## Point defects in crystals that contain barium compared by outward shift of the neighbours, maximum shift of a host atom and density of states near the Fermi level

The table below lists the calculated outward shift of the neighbours, maximum shift of a host atom and density of states near the Fermi level of 11 point defects in crystals that contain barium. All values were obtained with PBEsol in Quantum ESPRESSO.

| crystal | crystal structure | defect | mean outward shift of neighbours (Å) | max. shift of a host atom (Å) | DOS within 0.4 eV of the Fermi level (states/eV per atom) |
|---|---|---|---|---|---|
| Ba2LiOsO6 | Fm-3m | Li-on-Os antisite, cell of 40 atoms | 0.169 | 0.215 | 0.451 |
| Ba3ZrRu2O9 | P6_3/mmc | O vacancy (next to 2 Ru), cell of 29 atoms | -0.081 | 0.168 | 0.459 |
| BaTi2As2O | P4/mmm | As-on-Ti antisite, cell of 24 atoms | 0.065 | 0.065 | 0.543 |
| Ba | bcc | Ba vacancy, cell of 31 atoms | -0.162 | 0.168 | 1.504 |
| BaSr4 | R-3m | Sr vacancy (next to 12 Sr), cell of 34 atoms | -0.018 | 0.043 | 1.421 |
| Ba2TiNbO6 | P4/mmm | O vacancy (next to 1 Nb and 1 Ti), cell of 29 atoms | 0.056 | 0.069 | 0.310 |
| BaSi | Cmcm | Si vacancy, cell of 27 atoms | 0.092 | 0.157 | 0.509 |
| BaAg5 | P6/mmm | Ag vacancy (8-fold site), cell of 35 atoms | 0.013 | 0.050 | 0.418 |
| Ba2ZrTaO6 | P4/mmm | O vacancy (next to 2 Zr), cell of 29 atoms | -0.021 | 0.127 | 0.248 |
| Ba2Mg | I4/mcm | Mg vacancy, cell of 23 atoms | 0.028 | 0.249 | 1.548 |
| Ba3Sr | Fm-3m | Sr-on-Ba antisite (next to 8 Ba), cell of 32 atoms | -0.014 | 0.014 | 1.432 |

The density of states near the Fermi level does not appear to follow the maximum shift of a host atom in any recognisable way here. Among these crystals, the Mg vacancy in Ba2Mg has the largest maximum shift of a host atom, at 0.249 Å, and the Sr-on-Ba antisite in Ba3Sr the smallest, at 0.014 Å.